Here we collect the refractive index at 589 nm, density, volume per atom and extinction coefficient at 589 nm of 16 crystals of space group I-4. The values come from calculations with HSE06, run in VASP.

| crystal | refractive index at 589 nm | density (g/cm³) | volume per atom (Å³) | extinction coefficient at 589 nm |
|---|---|---|---|---|
| AlGaAg2Se4 | 2.719 | 5.23 | 24.92 | 0.061 |
| Li2AlGaSe4 | 2.305 | 3.80 | 23.28 | 0.000 |
| Mg2SiSnAs4 | 3.431 | 4.05 | 25.40 | 0.102 |
| AlGaCu2Se4 | 2.863 | 5.09 | 22.02 | 0.103 |
| AlGaAu2Se4 | 2.965 | 6.86 | 24.40 | 0.233 |
| MgCuAgSiSe4 | 2.593 | 4.73 | 23.67 | 0.074 |
| MgBeGe2P4 | 3.176 | 3.21 | 19.59 | 0.005 |
| CuAgHgSiSe4 | 2.978 | 6.11 | 24.30 | 0.331 |
| Zn4SiGeO8 | 1.717 | 4.90 | 11.86 | 0.000 |
| GeSnO4 | 1.565 | 3.61 | 19.60 | 0.000 |
| ZnCuAgSiSe4 | 2.755 | 5.25 | 22.95 | 0.133 |
| GeCO4 | 1.630 | 3.70 | 11.12 | 0.000 |
| Sc2CuAgS4 | 2.526 | 3.56 | 22.73 | 0.000 |
| SiGeO4 | 1.476 | 2.88 | 15.81 | 0.000 |
| CdCu2SiTe4 | 3.448 | 5.69 | 28.40 | 0.446 |
| TiGeO4 | 1.557 | 2.38 | 21.49 | 0.000 |

Crystals with a higher extinction coefficient at 589 nm mostly have a higher refractive index at 589 nm as well. ZnCuAgSiSe4 and MgBeGe2P4 go against this trend. ZnCuAgSiSe4 has the higher extinction coefficient at 589 nm of the two, 0.133 against 0.005. Yet its refractive index at 589 nm is lower: 2.755 against 3.176. Along AlGaCu2Se4 2.863, AlGaAg2Se4 2.719, AlGaAu2Se4 2.965, only one element is replaced, each time by the next one down its group. The refractive index at 589 nm changes direction along the way. Crystals that contain oxygen number 5. On average their refractive index at 589 nm is 1.589, against 2.887 for the others. The lowest refractive index at 589 nm belongs to SiGeO4 (1.476). The highest belongs to CdCu2SiTe4 (3.448).